**Mean nearest-neighbour distance and phonon-limited resistivity at 300 K of crystals that contain tantalum: calculated values**

Below, 13 crystals that contain tantalum are listed together with their mean nearest-neighbour distance and phonon-limited resistivity at 300 K, which were obtained from r2SCAN calculations in the unnamed code.

| crystal | structure | mean nearest-neighbour distance (Å) | resistivity from phonons at 300 K (μΩ cm) |
|---|---|---|---|
| Ta3NbN2 | P3m1 | 2.17 | 19 |
| Ta6C5 | C2/m | 2.15 | 35 |
| Ta3Mo5 | Im-3m | 2.77 | 5 |
| TaWSi2Ge2 | Cmmm | 2.67 | 13 |
| Ta2NbMo3 | P4/mmm | 2.78 | 5 |
| TaAu3 | P4/mmm | 2.88 | 12 |
| TaNb4CN4 | P3m1 | 2.22 | 24 |
| TiTa3N2 | P3m1 | 2.15 | 22 |
| Ta2WMoC4 | Pmm2 | 2.22 | 81 |
| TaAl5 | R32 | 2.74 | 12 |
| Ti3Ta3Si4 | Amm2 | 2.50 | 24 |
| HfTaCN | P3m1 | 2.23 | 29 |
| TaWSi2Ge2 | Amm2 | 2.67 | 14 |

A tendency is seen for the mean nearest-neighbour distance to fall as the phonon-limited resistivity at 300 K rises: a higher phonon-limited resistivity at 300 K mostly goes with a smaller mean nearest-neighbour distance. An exception is found in Ta2WMoC4 and TiTa3N2: the phonon-limited resistivity at 300 K of Ta2WMoC4 is higher (81 μΩ cm against 22 μΩ cm), yet its mean nearest-neighbour distance is larger (2.22 Å against 2.15 Å).

HfTaCN and Ta3NbN2 also depart from the tendency. Although a higher phonon-limited resistivity at 300 K is obtained for HfTaCN (29 μΩ cm, compared with 19 μΩ cm for Ta3NbN2), its mean nearest-neighbour distance of 2.23 Å is larger than the 2.17 Å found for Ta3NbN2. Averaged over the 4 crystals that contain carbon, the phonon-limited resistivity at 300 K is 42 μΩ cm, while the remaining crystals average 14 μΩ cm.